### Calculated bulk modulus, elastic constant C44 and maximum zone-centre phonon frequency without LO shift of crystals of space group R3m

This report covers 12 crystals of space group R3m. Their bulk modulus, elastic constant C44 and maximum zone-centre phonon frequency without LO shift were obtained from MACE-MPA-0 calculations carried out in MACE and are given in the following table.

| crystal | bulk modulus (GPa) | C44 (GPa) | max. phonon at Γ, no LO shift (cm⁻¹) |
|---|---|---|---|
| Si6Ge3SnC4 | 95 | 2 | 802.7 |
| VGaC2 | 163 | 48 | 627.7 |
| Zn3Ga2O6 | 151 | 49 | 614.4 |
| InB6Sb5P2 | 50 | 4 | 572.0 |
| BaTiO3 | 103 | 38 | 539.8 |
| MgZn2Cu2O5 | 122 | 24 | 529.9 |
| ZrHfNO | 219 | 67 | 502.3 |
| In5B2Sb7 | 47 | 15 | 470.1 |
| Al5Sb2P3 | 75 | 30 | 425.9 |
| Al4Ga3As7 | 76 | 30 | 343.8 |
| V2MnCoP2 | 215 | 52 | 341.9 |
| CoNi3Ag4 | 123 | 36 | 245.6 |

Among all entries, the elastic constant C44 is highest for ZrHfNO, with 67 GPa, and lowest for Si6Ge3SnC4, with 2 GPa. In general, the higher the bulk modulus, the higher the elastic constant C44, with some exceptions.

One departure from the trend concerns Si6Ge3SnC4 and In5B2Sb7. With a bulk modulus of 95 GPa, Si6Ge3SnC4 lies above In5B2Sb7 at 47 GPa, but its elastic constant C44, 2 GPa, is lower than that of In5B2Sb7, 15 GPa. Averaged over the 3 crystals that contain antimony, the elastic constant C44 is 16 GPa. For the remaining crystals the mean is 38 GPa.